**Band gap and density of crystals of space group R3m that contain oxygen**

This report covers 20 crystals of space group R3m that contain oxygen. Their band gap and density were obtained from PBE calculations carried out with VASP 6.6.1.

| crystal | band gap (eV) | density (g/cm³) |
|---|---|---|
| HfSnPb2O6 | 3.0 | 9.3 |
| Al4Bi3AsO12 | 2.7 | 7.2 |
| Zn3Sn2O5 | 0.0 | 5.7 |
| Zn4CdO5 | 0.2 | 5.7 |
| FeSbO3 | 0.8 | 5.6 |
| BaCdSO | 1.6 | 5.5 |
| GaCuO2 | 0.0 | 5.5 |
| MgGaInO4 | 1.9 | 5.4 |
| NaTi4BiO8 | 0.0 | 5.3 |
| K2TiWO6 | 2.2 | 5.3 |
| KNaPd4O6 | 0.2 | 4.9 |
| MgCu2O4 | 0.0 | 4.9 |
| Mg2Zn2SnO5 | 0.0 | 4.7 |
| CaSnO2 | 1.8 | 4.5 |
| ZnAl2O4 | 2.6 | 4.3 |
| KIO3 | 2.5 | 3.8 |
| ScAlO3 | 4.0 | 3.7 |
| LiAlO2 | 5.4 | 3.0 |
| K5AuCO | 0.0 | 2.5 |
| LiCNO | 4.8 | 1.8 |

The highest density belongs to HfSnPb2O6 (9.3 g/cm³), the lowest density to LiCNO (1.8 g/cm³). Taken side by side, the band gap and the density of these crystals scatter without a clear pattern.